Here you find 15 crystals that contain titanium with their shear modulus, density, bulk modulus and transverse speed of sound, each calculated with PET-OMat-S+D3(BJ) in UPET.

```
crystal        structure  shear modulus (GPa)  density (g/cm³)  bulk modulus (GPa)  transverse speed of sound (km/s)
Ti2GaPt2Sb         I-42d                 56.5             10.2               148.2                               2.4
TiCoBi      half-Heusler                 65.7              9.9               135.5                               2.6
TiPtSi      half-Heusler                 74.1              9.1               171.4                               2.9
TiWBi2O8              C2                 57.9              8.3               141.0                               2.6
Ti2NiPtSi2        Pmc2_1                101.6              8.3               192.9                               3.5
ZrTiCo2As2         P-4m2                 93.0              7.5               160.6                               3.5
TiCoAs      half-Heusler                 90.8              7.1               174.3                               3.6
ZrTiCo2P2          P-4m2                104.5              6.3               187.2                               4.1
Zr2TiZn3N6          P31m                 67.7              6.0               182.6                               3.4
Ti2TaVO8              Cm                 60.4              5.0               175.6                               3.5
TiSnS4              Imma                 28.4              3.9                46.0                               2.7
TiSi8SnC10           R3m                128.7              3.8               196.0                               5.8
Ca2Ti2MnO8          C2/m                 52.8              3.8               129.1                               3.7
Ti3Si3N8             P-6                 53.7              3.3               176.8                               4.0
Li2TiF6         P4_2/mnm                 32.2              3.0                56.2                               3.3
```

The bulk modulus is highest for TiSi8SnC10, at 196.0 GPa, and lowest for TiSnS4, at 46.0 GPa. As the shear modulus rises, the bulk modulus tends to rise too.

TiCoBi and Ti3Si3N8 go against the tendency. The shear modulus of TiCoBi is higher (65.7 GPa, compared with 53.7 GPa), and still its bulk modulus is lower: 135.5 GPa compared with 176.8 GPa. Split the table into the 4 crystals that contain silicon and the rest. The mean bulk modulus is 184.3 GPa in the first group and 139.7 GPa in the second.